For 9 crystals that contain selenium, we calculated the band gaps with PBEsol+D3(BJ), using Quantum ESPRESSO, and collect the results here. Before these calculations, the crystal structures were relaxed with r2SCAN. Unlike the other columns, the mean atomic mass follows directly from the formula.

```
crystal        structure  band gap (eV)  mean atomic mass (u)
Mg2Zn2CdSe5        I-4m2          1.303                    69
Zn3SeS2             Imm2          1.622                    57
MgZn5Se6            Pmm2          1.331                    69
Cd2TeSe            P-4m2          0.324                   108
La4SeS3O4             Cm          1.076                    66
BeCu2GeSe4           I-4          0.355                    66
Cd6TeSeS4           P3m1          0.000                    84
SrSe2             I4/mmm          0.601                    82
BeCu2GeTe2Se2         C2          0.000                    78
```

Taken as a group, the 3 crystals that contain zinc have a mean band gap of 1.419 eV, while the others have one of 0.393 eV. On the whole, entries whose mean atomic mass is higher show a smaller band gap. Despite a mean atomic mass of 69 u, higher than the 66 u of BeCu2GeSe4, Mg2Zn2CdSe5 has a band gap of 1.303 eV, which is larger than the 0.355 eV of BeCu2GeSe4.

Compared with measurement, band gaps from PBEsol+D3(BJ) are usually too small. Whether every one of these crystals can actually be made is not settled by such calculations. Some of them exist only on paper.